## Density and minimum optical phonon frequency across a set of crystals that contain lanthanum

Below are the density and minimum optical phonon frequency of 10 crystals that contain lanthanum. All values come from calculations with SevenNet-l3i5 in SevenNet.

| crystal | structure | density (g/cm³) | min. optical phonon at Γ (cm⁻¹) |
|---|---|---|---|
| La3ScO6 | R3 | 5.79 | 107 |
| LaYMn2O6 | P-3m1 | 5.22 | 83 |
| LaYSc2O6 | Cm | 5.05 | 83 |
| La2YAu3O6 | C2/m | 7.73 | 46 |
| KLaRu2O6 | P4/mmm | 6.25 | 41 |
| LaTi2BiO6 | R32 | 7.22 | -51 |
| RbLaTi2O6 | P4/mmm | 5.54 | -149 |
| LaScGa2O6 | I-42m | 6.17 | -231 |
| Ca2LaNbO6 | Fm-3m | 4.22 | -236 |
| Sr2LaNbO6 | P4/mmm | 5.09 | -315 |

No clear link between the density and the minimum optical phonon frequency appears among these crystals. Nearly equal in density, at 6.25 g/cm³ and 6.17 g/cm³, KLaRu2O6 and LaScGa2O6 still differ clearly in minimum optical phonon frequency, at 41 cm⁻¹ and -231 cm⁻¹.

For reading the table: a negative phonon frequency represents an imaginary one. The presence of such a frequency means the structure is not stable in this form.